### Band gap and effective hole mass for a set of crystals that contain copper

The table lists band gap and effective hole mass for 7 crystals that contain copper, calculated with PBEsol in GPAW with local orbitals.

```
crystal  structure  band gap (eV)  hole mass (mₑ)
CuBTe2       I-42d            1.2            0.23
VCu3S4       P-43m            1.0            0.71
NbCu3S4      P-43m            1.6            0.76
TaCu3S4      P-43m            1.9            0.77
Cu8SO3       P-42m            0.8            0.78
CuBiO2        Pnma            0.5            2.17
InCuCl4       R-3m            0.4            3.21
```

On the whole, the effective hole mass is smaller for crystals whose band gap is larger. Not every pair fits. Although the band gap of TaCu3S4 is larger than that of CuBTe2 (1.9 eV, 1.2 eV), its effective hole mass, 0.77 mₑ, is larger than the 0.23 mₑ of CuBTe2.

Averaged over the 4 crystals that contain sulfur, the band gap is 1.3 eV, against 0.7 eV for the rest. No crystal in the table exceeds TaCu3S4 in band gap (1.9 eV), and none falls below InCuCl4 (0.4 eV).